Calculated minimum direct gap and effective electron mass are given for 9 crystals that contain magnesium. The calculations were done with LDA in CP2K. A separate method, r2SCAN, was used earlier to relax the structures. The mean atomic mass is not a result of the calculations. It follows from the formula.

| crystal | structure | minimum direct gap (eV) | electron mass (mₑ) | mean atomic mass (u) |
|---|---|---|---|---|
| MgB2H8 | P4_2nm | 5.26 | 0.51 | 5 |
| Mg2Cd3Te5 | R3m | 0.92 | 0.08 | 102 |
| Mg2Bi2O7 | C2/m | 0.63 | 0.20 | 53 |
| MgZn3CdSe5 | Imm2 | 0.96 | 0.09 | 73 |
| MgZn4O5 | R-3m | 1.29 | 0.22 | 37 |
| Mg3Zn3Cd2O8 | Cm | 0.54 | 0.18 | 39 |
| MgZnO2 | P-3m1 | 1.84 | 0.29 | 30 |
| Mg4Zn3O7 | R-3m | 2.28 | 0.31 | 29 |
| Mg2As2O7 | C2/m | 3.28 | 0.39 | 28 |

In most cases, a larger effective electron mass goes with a larger minimum direct gap. Exceptions may occur. Against this tendency, the minimum direct gap of Mg2Bi2O7 (0.63 eV) is smaller than that of MgZn3CdSe5 (0.96 eV), although Mg2Bi2O7 has a larger effective electron mass (0.20 mₑ against 0.09 mₑ).